Crystals of space group P-6m2: calculated volume per atom and density

This section collects the volume per atom and density of 13 crystals of space group P-6m2. Every value was obtained from PBEsol calculations carried out in VASP 6.6.1.

| crystal | volume per atom (Å³) | density (g/cm³) |
|---|---|---|
| IrRu7 | 13.408 | 13.9 |
| CsLaTi2Te6 | 29.501 | 6.4 |
| IrRu5 | 13.444 | 14.4 |
| Na3Li3Sb2 | 24.449 | 2.8 |
| Cu2BrN | 15.841 | 5.8 |
| NaLaNi4Si2 | 16.972 | 5.5 |
| La4P2O3 | 21.263 | 5.8 |
| HfGaAs2F | 20.215 | 6.9 |
| W4MoN5 | 10.074 | 14.9 |
| Ta2NbC3 | 12.920 | 10.5 |
| Al2Ni7Pb2 | 13.639 | 9.7 |
| InCuSn2 | 23.133 | 7.5 |
| In2CuGeO6 | 11.704 | 6.6 |

Among all entries, the largest volume per atom is found for CsLaTi2Te6 and the smallest volume per atom for W4MoN5, with values of 29.501 Å³ and 10.074 Å³ respectively. The volume per atom and the density broadly move in opposite directions. Where the volume per atom is larger, the density is usually lower. A counterexample is provided by InCuSn2, whose volume per atom of 23.133 Å³ is larger than the 15.841 Å³ of Cu2BrN, while its density of 7.5 g/cm³ is higher than that of Cu2BrN, which is 5.8 g/cm³. The higher density of InCuSn2 compared with Cu2BrN comes from its heavier atoms, with a mean atomic mass of 103.95 u against 55.25 u. This outweighs the larger volume per atom of InCuSn2, since density is mean atomic mass divided by volume per atom. For the 3 crystals that contain lanthanum, the volume per atom averages 22.579 Å³. The remaining entries average 15.883 Å³.

These calculations do not settle whether every crystal listed can be made, and some of them have so far existed only on paper.